### Table of band gap and effective hole mass for crystals of three elements

The table lists the band gap and effective hole mass of 8 crystals of three elements, calculated with GLLB-SC in GPAW. All calculations start from structures relaxed with r2SCAN. Mean atomic masses are obtained from the chemical formula, not from the calculations.

```
crystal   structure  band gap (eV)  mean atomic mass (u)  hole mass (mₑ)
ZnCd3Te4         Cm           1.36                 114.1            0.24
Y2CdSe4      spinel           1.67                  86.6            0.45
AlGa3P4        P3m1           2.39                  45.0            0.33
Al4AsP3          Cm           2.57                  34.5            0.37
Al2CdTe4        I-4           2.85                  96.7            0.39
LiCO2        P2_1/c           5.50                  12.7            1.99
BaSi6N8        Imm2           5.69                  27.9            2.02
Zr3HfO8        Cmmm           6.69                  48.3            3.49
```

The largest band gap belongs to Zr3HfO8 (6.69 eV). The smallest belongs to ZnCd3Te4 (1.36 eV). In general, the band gap is larger where the effective hole mass is larger.

Y2CdSe4 does not follow this tendency: its effective hole mass is larger than that of Al4AsP3 (0.45 mₑ compared with 0.37 mₑ), yet its band gap is smaller (1.67 eV compared with 2.57 eV). The mean band gap is 1.96 eV for the 3 crystals that contain cadmium and 4.57 eV for all others.